### Crystals of three elements: net spin moment per atom, formation energy and volume per atom

For 12 crystals of three elements we calculated net spin moment per atom, formation energy and volume per atom with PBE, using VASP, and collected the results in the table.

```
crystal            net moment per atom (μB)  formation energy (eV/atom)  volume per atom (Å³)
Fe20Sn3B6 (Fm-3m)                      1.35                       -0.15                 10.94
MnGaPt (P6_3/mmc)                      1.24                       -0.45                 15.10
YMnSb (Pnma)                           0.99                       -0.54                 22.15
MnZnCu4 (P6_3mc)                       0.64                        0.09                 13.24
Ca3Co8Sb4 (Fm-3m)                      0.52                       -0.15                 16.97
Ta3VO8 (Cmmm)                          0.27                       -2.64                 11.75
Y3Mn13B2 (C222)                        0.19                       -0.04                 13.72
Cr7Ru6C8 (P6/m)                        0.03                        0.34                 10.51
V3Pd5Pb2 (R-3m)                        0.02                       -0.01                 17.15
Ni6Mo2P3 (Pmmn)                        0.00                       -0.48                 11.73
VNiGe (Pnma)                           0.00                       -0.33                 13.10
Al2Ni21B6 (Fm-3m)                      0.00                       -0.35                  9.82
```

Knowing the formation energy of a crystal in this table tells little about its volume per atom. For the 3 crystals that contain vanadium, the mean formation energy is -0.99 eV/atom. For all other crystals it is -0.19 eV/atom. The formation energy ranges from -2.64 eV/atom for Ta3VO8 up to 0.34 eV/atom for Cr7Ru6C8.